For 7 crystals that contain gallium, the estimated Vickers hardness, Poisson's ratio, longitudinal speed of sound and band gap were calculated with r2SCAN+D4, using VASP, and the results are collected in the following table.

```
crystal         structure  estimated Vickers hardness (GPa)  Poisson's ratio  longitudinal speed of sound (km/s)  band gap (eV)
GaSb          zinc blende                              4.81           0.2540                                4.16           0.49
GaAlSb2              P3m1                              4.95           0.2564                                4.52           0.54
AlGaIn2As4           Pmm2                              5.53           0.2716                                4.76           0.80
AlGaIn2As2P2         Pmm2                              5.89           0.2737                                5.18           1.21
GaAlAs2              P3m1                              6.82           0.2545                                5.50           1.25
GaP           zinc blende                              8.87           0.2388                                6.40           1.84
GaN           zinc blende                             17.58           0.2637                                7.52           2.19
```

At one end of the range lies GaN, whose band gap of 2.19 eV is the largest in the table. At the other end lies GaSb, with 0.49 eV. When the crystals are sorted by band gap, they fall in exactly the same order as when sorted by longitudinal speed of sound, without exception. The 4 crystals that contain aluminium have a mean band gap of 0.95 eV, whereas the mean for the others is 1.51 eV.